**Table of point defects in crystals that contain molybdenum with outward shift of the neighbours, gap between filled and empty levels and maximum shift of a host atom**

Here are 8 point defects in crystals that contain molybdenum with their outward shift of the neighbours, gap between filled and empty levels and maximum shift of a host atom. These values come from PBE calculations run in VASP 6.6.1.

| crystal | crystal structure | defect | mean outward shift of neighbours (Å) | gap between filled and empty levels (eV) | max. shift of a host atom (Å) |
|---|---|---|---|---|---|
| Li6MoGeO8 | P2 | Li vacancy (site 5 of 6), cell of 31 atoms | 0.045 | 0.00 | 0.325 |
| Ba2NiMoO6 | Fm-3m | Ba vacancy, cell of 29 atoms | 0.046 | 0.00 | 0.285 |
| Sr2MgMoO6 | I4/m | Mg-on-Mo antisite, cell of 40 atoms | 0.075 | 0.00 | 0.142 |
| W2MoSi6 | C222 | Si-on-Mo antisite, cell of 36 atoms | -0.012 | 0.00 | 0.051 |
| Mo3Se2S4 | – | S-on-Se antisite, sheet, cell of 36 atoms | -0.005 | 1.58 | 0.050 |
| Cr2MoSi6 | C222 | Cr-on-Mo antisite, cell of 36 atoms | -0.042 | 0.23 | 0.049 |
| MoS2 | – | Mo vacancy, sheet, cell of 35 atoms | 0.006 | 0.17 | 0.041 |
| WMoO6 | P4mm | Mo-on-W antisite, cell of 32 atoms | -0.010 | 0.09 | 0.018 |

On the whole, maximum shift of a host atom and gap between filled and empty levels move in opposite directions here. Where the maximum shift of a host atom is larger, the gap between filled and empty levels is usually smaller. Compare the S-on-Se antisite in Mo3Se2S4 with the Mo-on-W antisite in WMoO6. Although the S-on-Se antisite in Mo3Se2S4 has the larger maximum shift of a host atom, 0.050 Å against 0.018 Å, its gap between filled and empty levels of 1.58 eV is larger than that of the Mo-on-W antisite in WMoO6, 0.09 eV.